Below are the surface energy and minimum direct gap for 17 films that contain gallium, calculated with PBEsol as implemented in VASP.

| crystal | crystal structure | film | surface energy (J/m²) | minimum direct gap (eV) |
|---|---|---|---|---|
| YGaO3(001) | C2/m | 6.0 Å | 1.418 | 2.2 |
| GaIn2N3(11-20) | P3m1 | 6.8 Å | 1.389 | 0.9 |
| Ga3NO3(0001) | P6_3/m | 6.2 Å | 1.106 | 1.7 |
| Sc2GaInN4(110) | P4/mmm | 9.0 Å | 0.996 | 0.4 |
| Al3Ga2As4P(100) | I-4m2 | 8.0 Å | 0.779 | 1.4 |
| AlGa2As3(100) | Imm2 | 10.1 Å | 0.742 | 1.2 |
| Al3Ga2As5(11-20) | R3m | 4.0 Å | 0.625 | 1.9 |
| GaAlAs2(100) | Pmn2_1 | 4.0 Å | 0.619 | 1.7 |
| Al3GaSb4(11-20) | R3m | 10.9 Å | 0.615 | 0.8 |
| AlGa4As4P(010) | Cm | 4.0 Å | 0.606 | 1.8 |
| GaInAs2(010) | Cm | 8.3 Å | 0.573 | 1.0 |
| Ga3InSbAs3(010) | Cm | 8.3 Å | 0.543 | 1.0 |
| GaBN2(11-20) | R3m | 5.8 Å | 0.489 | 2.3 |
| GaCuS2(110) | I-42d | 3.8 Å | 0.439 | 2.2 |
| CaGaAgSb2(11-20) | P3m1 | 4.5 Å | 0.434 | 1.2 |
| GaCuSe2(110) | I-42d | 9.8 Å | 0.424 | 1.1 |
| Ga2Se3(0001) | P6_122 | 6.4 Å | 0.044 | 1.9 |

Sorting by minimum direct gap tells little about the surface energy here, as the two do not appear to be related. The 4 crystals that contain nitrogen have a mean surface energy of 0.995 J/m², against 0.605 J/m² for the rest. The surface energy is highest for YGaO3(001), at 1.418 J/m², and lowest for Ga2Se3(0001), at 0.044 J/m².